Calculated longitudinal speed of sound and bulk modulus, crystals of three elements

The table covers 7 crystals of three elements. Their longitudinal speed of sound and bulk modulus were not measured but calculated, using RPBE as implemented in GPAW 26.7.0.

```
crystal     structure  longitudinal speed of sound (km/s)  bulk modulus (GPa)
Ge4Te3S         Pm-3m                                4.22               46.78
SiGeSn2         P-4m2                                4.32               46.37
HfPtSi   half-Heusler                                4.54              153.94
Ge4TeS3         Pm-3m                                4.82               53.01
Al2SbAs         P-4m2                                5.08               53.70
Al3As2P          P3m1                                6.29               68.35
NbVC2          P4/mmm                                9.06              284.77
```

The bulk modulus ranged from 46.37 GPa for SiGeSn2 to 284.77 GPa for NbVC2. A higher longitudinal speed of sound tended to go with a higher bulk modulus in this table.

Not every pair followed it. Al2SbAs had a higher longitudinal speed of sound than HfPtSi (5.08 km/s against 4.54 km/s), but a bulk modulus of 53.70 GPa, which was lower than the 153.94 GPa of HfPtSi. The 3 crystals that contain germanium had a mean bulk modulus of 48.72 GPa, the others one of 140.19 GPa.